## Films that contain tellurium, calculated ionisation energy, band gap and electron affinity

We calculated the ionisation energy, band gap and electron affinity of 11 films that contain tellurium with LDA, using GPAW. The results are collected in the table. All calculations started from structures that had been relaxed with PBEsol.

```
crystal         crystal structure                     film  ionisation energy (eV)  band gap (eV)  electron affinity (eV)
Hg5Te3Se2(110)                  –  12 Å, Se at the surface                   5.276          0.220                    5.06
MnTe(11-20)              wurtzite                    4.4 Å                   4.816          0.278                    4.54
GeTe(11-20)                   R3m                    4.2 Å                   4.557          0.501                    4.06
LiBiTeSe(100)              Pmn2_1                    6.7 Å                   5.094          0.607                    4.49
GaAgTe2(110)                I-42d                    8.9 Å                   5.376          1.200                    4.18
Bi4Te3S3(010)                  Cm                    4.2 Å                   4.754          1.278                    3.48
CdTe(10-10)              wurtzite                    4.0 Å                   5.541          1.650                    3.89
HgCdTe2(11-20)               P3m1                    4.6 Å                   5.560          1.846                    3.71
LiInTe2(11-20)               P3m1                    4.5 Å                   5.764          2.031                    3.73
ZnCdTe2(11-20)                R3m                    4.4 Å                   5.543          2.284                    3.26
MgCdTe2(110)                I-42d                    4.6 Å                   5.838          2.476                    3.36
```

The ionisation energy was highest for MgCdTe2(110) (5.838 eV) and lowest for GeTe(11-20) (4.557 eV). On the whole, the band gap tended to be larger where the ionisation energy was higher. The trend did not hold for Hg5Te3Se2(110) and Bi4Te3S3(010): Hg5Te3Se2(110) had the higher ionisation energy (5.276 eV, against 4.754 eV for Bi4Te3S3(010)), but its band gap, 0.220 eV, was smaller than that of Bi4Te3S3(010), 1.278 eV. The mean ionisation energy was 5.620 eV among the 4 crystals that contain cadmium and 5.091 eV among the rest.